### Data brief: minimum optical phonon frequency and maximum zone-centre phonon frequency without LO shift of crystals that contain tellurium

Below are 13 crystals that contain tellurium with their minimum optical phonon frequency and maximum zone-centre phonon frequency without LO shift. All values were calculated with PET-MAD-S 1.6 using UPET.

```
crystal,min. optical phonon at Γ (cm⁻¹),"max. phonon at Γ, no LO shift (cm⁻¹)"
HgGeTeS (P4/mmm),-216.0,159
Cu2GeTe2S (P3m1),-104.4,208
InCuTe2 (P3m1),31.5,195
ZnAu2GeTe2Se2 (P1),33.8,256
Zn7Te5SeS (Cm),47.8,288
ZnSn2Te3 (P-3m1),-52.2,130
TaNbCu6Te8 (P-42m),32.5,260
CaGa2GeTe (P6_3mc),35.2,240
Mg2Zn2TeSe3 (Cm),48.6,305
ScPbBiTe4 (I-4m2),-45.2,230
Mg6TeSe2S3 (P3m1),33.4,396
MgZn5Sn2Te8 (P3m1),-51.9,262
Y4As2Te3 (P-43m),25.4,193
```

The highest maximum zone-centre phonon frequency without LO shift belongs to Mg6TeSe2S3 and the lowest maximum zone-centre phonon frequency without LO shift to ZnSn2Te3. The minimum optical phonon frequency and the maximum zone-centre phonon frequency without LO shift broadly move together: crystals with a higher minimum optical phonon frequency generally have a higher maximum zone-centre phonon frequency without LO shift. For InCuTe2 and MgZn5Sn2Te8 the order is different: InCuTe2 has the higher minimum optical phonon frequency (31.5 cm⁻¹ versus -51.9 cm⁻¹), while its maximum zone-centre phonon frequency without LO shift (195 cm⁻¹) is lower than that of MgZn5Sn2Te8 (262 cm⁻¹). Another exception is Zn7Te5SeS. Although it has a higher minimum optical phonon frequency than Mg6TeSe2S3 (47.8 cm⁻¹ compared with 33.4 cm⁻¹), its maximum zone-centre phonon frequency without LO shift of 288 cm⁻¹ is lower than the 396 cm⁻¹ found for Mg6TeSe2S3. The 3 crystals that contain magnesium have a mean maximum zone-centre phonon frequency without LO shift of 321 cm⁻¹, against 216 cm⁻¹ for the others. The table gives phonon frequencies. Imaginary frequencies appear as negative values and show that the structure is not stable in this form. Calculations of this kind do not show whether all of these crystals can be made, and some exist only on paper.